Computed band gap on the k-point mesh and net spin moment per atom for crystals of three elements

The band gap on the k-point mesh and net spin moment per atom in this table rest on calculations with PBE+U in VASP 6.6.1 and cover 13 crystals of three elements. A gap below 0.1 eV counts as zero.

| crystal | structure | gap on the k-point mesh (eV) | net moment per atom (μB) |
|---|---|---|---|
| Ca4Mn6O13 | Fmm2 | 0.51 | 0.0 |
| Mn2Ag2O3 | P4_32_12 | 0.62 | 0.0 |
| Cs3CoF6 | I4/mmm | 2.09 | 0.0 |
| Na8Ni5O10 | Cm | 1.04 | 0.1 |
| Na5Ni9O16 | P2/m | 0.11 | 0.2 |
| Cs3V2F9 | P6_3/mmc | 2.29 | 0.3 |
| MnTl6O4 | P6_3mc | 0.88 | 0.5 |
| Mn2Ni3O7 | Cmc2_1 | 0.00 | 0.8 |
| EuIr2B2 | Fddd | 0.00 | 1.4 |
| GdIr2P2 | P3_221 | 0.00 | 1.5 |
| EuICl | Pnma | 2.93 | 2.3 |
| Eu4Br6O | P6_3mc | 2.44 | 2.5 |
| Gd3NiSn2 | Pnma | 0.00 | 3.7 |

The net spin moment per atom and the band gap on the k-point mesh show no clear relation in this table. The 3 crystals that contain europium have a mean band gap on the k-point mesh of 1.79 eV, the others a mean of 0.75 eV.